Computed band gap, density, mean nearest-neighbour distance and formation energy of crystals of four elements

The table lists the band gap, density, mean nearest-neighbour distance and formation energy of 11 crystals of four elements, all calculated with LDA in CP2K.

```
crystal      structure  band gap (eV)  density (g/cm³)  mean nearest-neighbour distance (Å)  formation energy (eV/atom)
Si3GeSn2N8          Pm            2.5             4.94                                1.774                     -0.7370
GaIn3SbAs3        Amm2            0.0             5.69                                2.585                     -0.1507
Ga2InSb2As          Cm            0.0             5.72                                2.545                     -0.1509
Al4CoNi3Si4         Cm            0.0             4.75                                2.311                     -0.4963
Y3AlCdS7          P6_3            2.0             4.41                                2.466                     -1.7972
TiMoTe3S          P3m1            0.0             6.61                                2.612                     -0.6238
Si5Ge8Sn6C          Pm            0.0             5.20                                2.394                      0.2190
Sc2AlGaAs4        Amm2            0.4             4.09                                2.491                     -0.5532
Ga2InBiP2         P3m1            0.0             5.86                                2.416                     -0.1484
InGeSbTe4          R3m            0.0             6.80                                2.936                     -0.1610
GaIn2SbAs2        Imm2            0.0             5.72                                2.531                     -0.1966
```

On the whole, the band gap is smaller where the formation energy is higher. An exception is Si3GeSn2N8: its formation energy is higher than that of Y3AlCdS7 (-0.7370 eV/atom against -1.7972 eV/atom), yet its band gap is larger (2.5 eV against 2.0 eV). Of the crystals in the table, Si5Ge8Sn6C has the highest formation energy, at 0.2190 eV/atom, and Y3AlCdS7 the lowest, at -1.7972 eV/atom.

As a rule, LDA yields volumes slightly below the measured values, with densities slightly above them.